Calculated band gaps of crystals with the zinc-blende structure

Please find below the band gaps of 6 crystals with the zinc-blende structure, which I calculated with B3LYP in PySCF. All structures had first been relaxed with r2SCAN, and the calculations were made on those. I should add that the mean atomic mass comes from the formula, not from the calculations.

```
crystal  band gap (eV)  mean atomic mass (u)
HgSe             0.000                 139.8
HgS              0.545                 116.3
BSb              1.941                  66.3
BAs              2.577                  42.9
BP               2.757                  20.9
GaP              2.874                  50.3
```

The band gap ranges from 0.000 eV for HgSe to 2.874 eV for GaP. The band gap and the mean atomic mass tend to move in opposite directions: crystals with a larger band gap mostly show a lower mean atomic mass. This does not hold for GaP and BAs. The band gap of GaP is larger, at 2.874 eV against 2.577 eV, but its mean atomic mass is higher, at 50.3 u against 42.9 u. Averaged over the 3 crystals that contain boron, the band gap is 2.425 eV. For the remaining crystals it is 1.140 eV.